This table covers 13 films that contain silicon. It shows mean nearest-neighbour distance and work function. These were computed with PBE, using GPAW.

| crystal | crystal structure | film | mean nearest-neighbour distance (Å) | work function (eV) |
|---|---|---|---|---|
| ZrSi(010) | – | 10 Å, Zr at the surface | 2.5659 | 3.515 |
| ZrTiSi2(010) | Pmc2_1 | 5.2 Å | 2.5269 | 3.914 |
| W3Si4Ge2(010) | Fmm2 | 20.8 Å | 2.5888 | 4.317 |
| TaW2Si2Ge(110) | – | 9 Å, Ta at the surface | 2.5833 | 4.517 |
| TiTaSi2(11-20) | R-3m | 7.2 Å | 2.5159 | 4.523 |
| HfTiSi4(010) | Amm2 | 7.2 Å | 2.5000 | 4.526 |
| RuSi(001) | P2_13 | 4.7 Å | 2.3996 | 4.624 |
| CoIrSiGe(001) | P2_1 | 4.8 Å | 2.3970 | 4.655 |
| SiC(11-20) | R-3m | 9.3 Å | 1.7021 | 4.818 |
| NiSiGe(110) | half-Heusler | 5.9 Å | 2.3918 | 4.826 |
| NiPtSi(110) | half-Heusler | 5.9 Å | 2.3615 | 4.851 |
| CoNi2Si6(11-20) | P-3m1 | 7.6 Å | 2.3254 | 4.870 |
| NiSi2(110) | fluorite | 5.8 Å | 2.3418 | 4.971 |

The largest work function in the table belongs to NiSi2(110). The smallest belongs to ZrSi(010). Work function and mean nearest-neighbour distance tend to move in opposite directions. Where the work function is larger, the mean nearest-neighbour distance is usually smaller. W3Si4Ge2(010) and ZrSi(010) are one exception. The work function of W3Si4Ge2(010) is larger (4.317 eV against 3.515 eV). But its mean nearest-neighbour distance is larger (2.5888 Å against 2.5659 Å).